# Calculated values of mean nearest-neighbour distance and electron affinity: films that contain hafnium

This entry collects mean nearest-neighbour distance and electron affinity for 11 films that contain hafnium. The values come from PBEsol calculations carried out in GPAW.

```
crystal,crystal structure,film,mean nearest-neighbour distance (Å),electron affinity (eV)
HfSnO4(010),–,"10 Å, O at the surface",2.02,5.652
Zr2HfS6(11-20),P-3m1,9.4 Å,2.49,5.070
MgHfTiO5(100),C2/m,10.0 Å,1.91,4.679
ZrHfS4(010),P2_1/c,6.3 Å,2.42,4.584
HfSnS3(010),Pnma,5.5 Å,2.45,4.249
HfO2(001),Pbca,10.1 Å,2.05,3.983
ZrHfO4(010),Pc,5.2 Å,1.99,3.454
HfSO(001),P2_13,5.7 Å,2.10,3.227
Cs2HfCl6(110),Fm-3m,10.9 Å,2.69,3.160
HfSiC2(11-20),R3m,8.2 Å,1.93,3.115
Cs2HfS3(010),P2_1/m,3.9 Å,2.71,2.182
```

The largest mean nearest-neighbour distance here belongs to Cs2HfS3(010) (2.71 Å), and the smallest to MgHfTiO5(100) (1.91 Å). The mean nearest-neighbour distance and the electron affinity do not appear to be related in any consistent way here. A similar mean nearest-neighbour distance does not guarantee a similar electron affinity: HfSnO4(010) and ZrHfO4(010) have a mean nearest-neighbour distance of 2.02 Å and 1.99 Å, but an electron affinity of 5.652 eV and 3.454 eV.